Using the unnamed code and r2SCAN+SOC, we obtained the band gaps of 8 crystals of space group P3m1 that contain sulfur, listed in the table that follows. Structural relaxation was carried out separately, with PBE+D3(BJ), ahead of these calculations. The mean atomic mass needs no calculation beyond the formula of each crystal.

```
crystal,band gap (eV),mean atomic mass (u)
SnSeS,0.980,76.6
ReMoSeS3,0.000,76.2
ZrSeS,0.607,67.4
HfSeS,0.728,96.5
Nb2SeS3,0.000,60.2
Nb3MoSeS7,0.000,56.5
W2SeS3,0.860,90.5
TiSeS,0.000,53.0
```

Crystals with a larger band gap tend to have a higher mean atomic mass as well, though not necessarily without exceptions. The trend does not hold for SnSeS and HfSeS. Although the band gap of SnSeS is larger (0.980 eV versus 0.728 eV), its mean atomic mass (76.6 u) is lower than that of HfSeS (96.5 u). For TiSeS 0.000 eV, ZrSeS 0.607 eV, HfSeS 0.728 eV, which differ only in one element taken further down the same group, each step brings an increase in the band gap.